### A table of volume per atom and bulk modulus for crystals that contain titanium

We calculated the volume per atom and bulk modulus of 10 crystals that contain titanium using MACE-MPA-0 as implemented in MACE. The table below collects the values.

```
crystal                 volume per atom (Å³)  bulk modulus (GPa)
Hf2TiMoSi2 (P2_1/m)                    16.73               177.3
BaTiAl2O6 (P2_1/m)                     14.12                48.0
TiNi4PbO8 (F-43m)                      11.34               134.5
ZrTiNb2O8 (I4/mmm)                     10.59               254.4
Ba4HfTi2SnO12 (I4/mmm)                 13.90               153.0
TiAlNi4 (F-43m)                        12.32               162.9
TiNbCN (I-4m2)                         10.43               295.4
ZrHfTi2S8 (Pm)                         19.29                73.0
Ti7NbC4 (R3m)                          13.44               145.8
Ti4CN3 (Pmmm)                           9.64               271.1
```

Broadly, the crystals with the higher bulk moduli were those with the smaller volumes per atom. Not every pair followed this tendency. Hf2TiMoSi2 had the higher bulk modulus (177.3 GPa against 134.5 GPa for TiNi4PbO8), yet its volume per atom was larger: 16.73 Å³ against 11.34 Å³. Among the 3 crystals that contain carbon, the bulk modulus averaged 237.4 GPa, against 143.3 GPa among the rest. The highest bulk modulus belonged to TiNbCN (295.4 GPa), the lowest to BaTiAl2O6 (48.0 GPa).

Whether every one of these crystals could be made was not something the calculations could answer. Some were known only on paper.